# Calculated formation energy and net spin moment per atom for crystals of space group I4/mmm that contain aluminium

This table lists the formation energy and net spin moment per atom of 8 crystals of space group I4/mmm that contain aluminium. We calculate all values with PBE in VASP.

| crystal | formation energy (eV/atom) | net moment per atom (μB) |
|---|---|---|
| EuAl4 | -0.300 | 1.39 |
| SmAl2Pd2 | -0.754 | 1.20 |
| Al2Co2Pt | -0.547 | 0.49 |
| Al8Co4Ni2PtRh | -0.714 | 0.15 |
| AlFe2Mo | -0.215 | 0.00 |
| YCr4Al8 | -0.216 | 0.00 |
| Lu6V6AlCu16 | -0.042 | 0.00 |
| Lu12Al2FeNi2 | -0.244 | 0.00 |

SmAl2Pd2 shows the lowest formation energy (-0.754 eV/atom), while Lu6V6AlCu16 shows the highest (-0.042 eV/atom). The formation energy and the net spin moment per atom tend to move in opposite directions: a higher formation energy usually comes with a smaller net spin moment per atom. EuAl4 breaks the pattern relative to Al8Co4Ni2PtRh. Its formation energy is higher (-0.300 eV/atom against -0.714 eV/atom), while its net spin moment per atom is larger (1.39 μB against 0.15 μB).